### Density of states near the Fermi level and volume per atom across crystals that contain copper, computed values

The table below lists the density of states near the Fermi level and volume per atom of 10 crystals that contain copper, all calculated with r2SCAN in the unnamed plane-wave code.

| crystal | structure | DOS within 0.2 eV of the Fermi level (states/eV per atom) | volume per atom (Å³) |
|---|---|---|---|
| CoCuSn4 | P4/mmm | 0.392 | 20.5 |
| Al3CuRu2 | P4/mmm | 0.315 | 13.2 |
| MgZn2Cu | P4/mmm | 0.210 | 14.6 |
| Al3NiCuRu | Amm2 | 0.497 | 13.0 |
| Cu2Sn | I4/mmm | 0.256 | 15.5 |
| Al3Cu | P4/mmm | 0.279 | 14.6 |
| ZnNiCu2 | P4/mmm | 0.269 | 11.5 |
| In4NiCu | P4/mmm | 0.340 | 20.1 |
| Cu2AuSn | Amm2 | 0.247 | 16.0 |
| Al2CoCu | Cmme | 0.104 | 12.1 |

- For this set of crystals there is no obvious connection between the density of states near the Fermi level and the volume per atom.
- The largest volume per atom belongs to CoCuSn4 (20.5 Å³), the smallest volume per atom to ZnNiCu2 (11.5 Å³).
- If we split the table into the 3 crystals that contain tin and the rest, the mean volume per atom comes out at 17.3 Å³ and 14.2 Å³ respectively.